Computed volume per atom, formation energy and band gap for crystals that contain strontium

Each row is one of 13 crystals that contain strontium, with its volume per atom, formation energy and band gap as calculated with WC in SIESTA. Calculations like these do not tell us whether every one of these crystals can actually be made, and some exist only on paper.

```json
[
  {"crystal": "BaSrHfTiO6", "structure": "Pmmm", "volume per atom (Å³)": 13.1, "formation energy (eV/atom)": -3.4862, "band gap (eV)": 2.3},
  {"crystal": "SrGe2", "structure": "CdI2 type", "volume per atom (Å³)": 25.2, "formation energy (eV/atom)": -0.6153, "band gap (eV)": 0.0},
  {"crystal": "Sr2Pt3O8", "structure": "R-3m", "volume per atom (Å³)": 14.3, "formation energy (eV/atom)": -1.5037, "band gap (eV)": 0.5},
  {"crystal": "Sr2TiNbO6", "structure": "P4/mmm", "volume per atom (Å³)": 12.5, "formation energy (eV/atom)": -3.2275, "band gap (eV)": 0.0},
  {"crystal": "SrZnO2", "structure": "Cmcm", "volume per atom (Å³)": 13.7, "formation energy (eV/atom)": -2.2922, "band gap (eV)": 2.2},
  {"crystal": "BaSrZn2O4", "structure": "Amm2", "volume per atom (Å³)": 14.5, "formation energy (eV/atom)": -2.2531, "band gap (eV)": 2.2},
  {"crystal": "Sr2TiVO6", "structure": "P4/mmm", "volume per atom (Å³)": 11.5, "formation energy (eV/atom)": -3.2208, "band gap (eV)": 0.0},
  {"crystal": "SrTl", "structure": "CsCl type", "volume per atom (Å³)": 33.1, "formation energy (eV/atom)": -0.5575, "band gap (eV)": 0.0},
  {"crystal": "Sr2NbSnO6", "structure": "P4/mmm", "volume per atom (Å³)": 13.6, "formation energy (eV/atom)": -2.6252, "band gap (eV)": 0.0},
  {"crystal": "SrMgF4", "structure": "P4/mmm", "volume per atom (Å³)": 13.1, "formation energy (eV/atom)": -3.7029, "band gap (eV)": 5.7},
  {"crystal": "Sr2MgB2S6", "structure": "C2/m", "volume per atom (Å³)": 20.8, "formation energy (eV/atom)": -1.3108, "band gap (eV)": 1.5},
  {"crystal": "Sr2AsBr", "structure": "R-3m", "volume per atom (Å³)": 32.1, "formation energy (eV/atom)": -1.7956, "band gap (eV)": 1.4},
  {"crystal": "BaSrMnCoO5", "structure": "Pmmm", "volume per atom (Å³)": 12.7, "formation energy (eV/atom)": -2.2302, "band gap (eV)": 0.0}
]
```

On the whole, volume per atom and formation energy go up together, in the sense that crystals whose volume per atom is larger mostly have a higher formation energy. Not every pair fits. With 13.6 Å³, Sr2NbSnO6 has a larger volume per atom than BaSrMnCoO5 (12.7 Å³), and still its formation energy of −2.6252 eV/atom is lower than that of BaSrMnCoO5, −2.2302 eV/atom. The 3 crystals that contain titanium have a mean formation energy of −3.3115 eV/atom, and the rest a mean of −1.8886 eV/atom. Of all the crystals here, SrTl gives the highest formation energy, −0.5575 eV/atom, and SrMgF4 the lowest formation energy, −3.7029 eV/atom.